For this exercise we computed the effective hole mass and band gap of 9 crystals that contain aluminium with vdW-DF-cx, using SIESTA, and collected the results in the following table. The crystal structures used here had been relaxed beforehand with PBEsol.

```
crystal      structure  hole mass (mₑ)  band gap (eV)
Al2SiSnO6           R3            1.77            2.1
Al2S3               Cc            1.40            2.8
HfAl2SnO6           R3            1.28            2.8
Al2Se3              Cc            1.08            2.0
Al2AsP          Pmn2_1            0.39            1.6
Al2AsP             R3m            0.28            1.4
AlGa2In3P6        P31m            0.24            1.1
Al4GaIn7N12       P3m1            0.24            0.6
GaAlSb2          I-42d            0.11            0.8
```

Grouping the crystals gives the following means for the band gap: 0.8 eV for the 3 that contain gallium, and 2.1 eV for the remainder. If you plot the band gap against the effective hole mass, most points follow a rising trend, so a larger effective hole mass usually means a larger band gap. You can see an exception in Al2SiSnO6 and HfAl2SnO6: Al2SiSnO6 has the larger effective hole mass of the two, 1.77 mₑ compared with 1.28 mₑ, and still its band gap (2.1 eV) is smaller than that of HfAl2SnO6 (2.8 eV).